**Computed effective electron mass, density, mean nearest-neighbour distance and minimum direct gap of crystals that contain arsenic**

For 6 crystals that contain arsenic, the table gives the effective electron mass, density, mean nearest-neighbour distance and minimum direct gap. These values come from calculations with r2SCAN+D3(BJ), carried out in GPAW 26.7.0.

\begin{tabular}{lrrrrr}
\hline
crystal & structure & electron mass (mₑ) & density (g/cm³) & mean nearest-neighbour distance (Å) & minimum direct gap (eV) \\
\hline
Al3BAs2P2 & P3m1 & 0.17 & 3.27 & 2.249 & 1.0 \\
B3AsP2 & I-4m2 & 0.32 & 3.85 & 1.979 & 1.2 \\
In3AsP2 & Imm2 & 0.05 & 5.08 & 2.557 & 0.8 \\
As4TeSeS4 & Imm2 & 0.73 & 3.75 & 2.333 & 1.9 \\
Al4As3P & Pmm2 & 0.30 & 3.43 & 2.409 & 1.8 \\
Al4As3P & I-42m & 0.31 & 3.43 & 2.403 & 1.8 \\
\hline
\end{tabular}

The largest effective electron mass in the table belongs to As4TeSeS4, at 0.73 mₑ, and the smallest to In3AsP2, at 0.05 mₑ. The effective electron mass and the minimum direct gap tend to move together. A larger effective electron mass usually comes with a larger minimum direct gap, but not in every case. One exception is B3AsP2 compared with Al4As3P (Pmm2). Although the effective electron mass of B3AsP2 is larger, at 0.32 mₑ against 0.30 mₑ, its minimum direct gap of 1.2 eV is smaller than the 1.8 eV of Al4As3P (Pmm2).